Band gap, volume per atom and density of crystals of space group P-6m2 from calculation

The table below lists the band gap, volume per atom and density of 9 crystals of space group P-6m2. I calculated all values with PBEsol+D3(BJ) in GPAW 26.7.0.

```
crystal    band gap (eV)  volume per atom (Å³)  density (g/cm³)
Ag2AuBi             0.00                19.508           13.230
Ag2AuSn             0.00                18.006           12.252
ZnGeN2              0.00                12.343            5.584
GaSe                0.80                23.118            5.340
CsBa2PI2            1.06                40.434            4.739
MgZnO2              1.22                10.973            4.604
ZnSiN2              0.00                11.148            4.524
CsBa2PBr2           1.12                36.837            4.495
CsBa2PCl2           1.20                34.365            4.103
```

Crystals with a higher density mostly have a smaller band gap. Compare GaSe with ZnSiN2. Although GaSe has the higher density, 5.340 g/cm³ against 4.524 g/cm³, its band gap of 0.80 eV is larger than that of ZnSiN2, 0.00 eV. The mean band gap is 1.13 eV for the 3 crystals that contain phosphorus and 0.34 eV for all other crystals here.